### Calculated density and mean nearest-neighbour distance of crystals of space group I4/mmm

Listed below are the density and mean nearest-neighbour distance of 9 crystals of space group I4/mmm, as calculated with CHGNet 0.3.0 using the chgnet package. Mean atomic masses were obtained from the chemical formulas rather than from the calculations.

```json
[
  {"crystal": "Au", "density (g/cm³)": 17.98, "mean atomic mass (u)": 197, "mean nearest-neighbour distance (Å)": 2.879},
  {"crystal": "Bi2TeO2", "density (g/cm³)": 9.15, "mean atomic mass (u)": 116, "mean nearest-neighbour distance (Å)": 2.580},
  {"crystal": "Bi2SeO2", "density (g/cm³)": 9.14, "mean atomic mass (u)": 106, "mean nearest-neighbour distance (Å)": 2.537},
  {"crystal": "Co2Ir", "density (g/cm³)": 14.30, "mean atomic mass (u)": 103, "mean nearest-neighbour distance (Å)": 2.497},
  {"crystal": "Bi2SO2", "density (g/cm³)": 8.81, "mean atomic mass (u)": 96, "mean nearest-neighbour distance (Å)": 2.510},
  {"crystal": "Co2NiMo2", "density (g/cm³)": 9.59, "mean atomic mass (u)": 74, "mean nearest-neighbour distance (Å)": 2.508},
  {"crystal": "MnCd2O4", "density (g/cm³)": 6.84, "mean atomic mass (u)": 49, "mean nearest-neighbour distance (Å)": 1.993},
  {"crystal": "Ti3NbN4", "density (g/cm³)": 6.10, "mean atomic mass (u)": 37, "mean nearest-neighbour distance (Å)": 2.132},
  {"crystal": "Al2GaN3", "density (g/cm³)": 5.13, "mean atomic mass (u)": 28, "mean nearest-neighbour distance (Å)": 2.024}
]
```

The largest mean nearest-neighbour distance in the table is found for Au, at 2.879 Å, and the smallest for MnCd2O4, at 1.993 Å. The mean nearest-neighbour distances and mean atomic masses in the table are broadly correlated: crystals with a larger mean nearest-neighbour distance mostly show a higher mean atomic mass. This trend is not followed by Bi2SO2 and Co2Ir. For Bi2SO2, the mean nearest-neighbour distance is 2.510 Å and the mean atomic mass is 96 u, while for Co2Ir they are 2.497 Å and 103 u. Thus the mean nearest-neighbour distance of Bi2SO2 is larger, but its mean atomic mass is lower. Descending the group in the series Bi2SO2 2.510 Å, Bi2SeO2 2.537 Å, Bi2TeO2 2.580 Å leads to a higher mean nearest-neighbour distance at every step.